This page collects transverse speed of sound, estimated Vickers hardness and formation energy for 13 crystals that contain aluminium. All values come from PET-MAD-S 1.6 calculations in UPET.

| crystal | transverse speed of sound (km/s) | estimated Vickers hardness (GPa) | formation energy (eV/atom) |
|---|---|---|---|
| GaAlN2 (Pmn2_1) | 5.00 | 17.92 | -1.1623 |
| Al3B5As8 (Cm) | 3.62 | 8.69 | -0.0103 |
| Al6BAs6P (Imm2) | 3.58 | 7.08 | -0.4645 |
| Al6GaSbAs6 (Cm) | 3.07 | 5.70 | -0.5249 |
| AlGa3Sb2P2 (Amm2) | 2.82 | 5.55 | -0.3292 |
| Al8Sb3As2P3 (P3m1) | 3.19 | 5.40 | -0.4542 |
| Al5Sb2As3 (Cm) | 2.97 | 5.26 | -0.4462 |
| Al5Sb2As3 (Imm2) | 2.96 | 5.22 | -0.4464 |
| Al4InSb2P3 (Cm) | 3.03 | 5.19 | -0.4290 |
| AlInBSb3 (Cm) | 2.50 | 5.06 | 0.0666 |
| Al2SbAs (Pmn2_1) | 2.90 | 5.05 | -0.4132 |
| Al5InSb4As2 (P3m1) | 2.55 | 4.26 | -0.3275 |
| Al2In3Sb4P (R3m) | 2.17 | 3.52 | -0.2228 |

Most crystals that have a higher transverse speed of sound also show a higher estimated Vickers hardness. The tendency does not hold for Al4InSb2P3 and AlGa3Sb2P2. With 3.03 km/s against 2.82 km/s, Al4InSb2P3 has the higher transverse speed of sound, yet its estimated Vickers hardness (5.19 GPa) is lower than that of AlGa3Sb2P2 (5.55 GPa). For the 10 crystals that contain antimony, the mean transverse speed of sound is 2.82 km/s. For all others it is 4.07 km/s.